# Computed band gaps across crystals of space group I4mm that contain oxygen

So far, 10 crystals of space group I4mm that contain oxygen have been calculated with SCAN in VASP 6.6.1, and their band gaps are listed in the table. These results rest on structures relaxed earlier with r2SCAN. As for the mean atomic mass, it is given by the formula rather than computed.

```
crystal     band gap (eV)  mean atomic mass (u)
Ca3HfGeO7            3.50                  40.3
Sr3HfGeO7            3.23                  52.2
Ba3HfGeO7            2.90                  64.6
ZrTiPb2O6            2.66                  64.9
TaSbO5               2.42                  54.7
ZrTiGe2O6            1.86                  38.0
K2Na2IClO            1.78                  43.2
ReW3O12              0.00                  58.1
Zr3HfSi4O4           0.00                  52.4
CrW3O12              0.00                  49.7
```

Across these crystals, mean atomic mass does not follow band gap in any obvious way. Averaged over the 4 crystals that contain germanium, the band gap is 2.87 eV, compared with 1.14 eV for all others. Going down the group in Ca3HfGeO7 3.50 eV, Sr3HfGeO7 3.23 eV, Ba3HfGeO7 2.90 eV, the band gap decreases every time.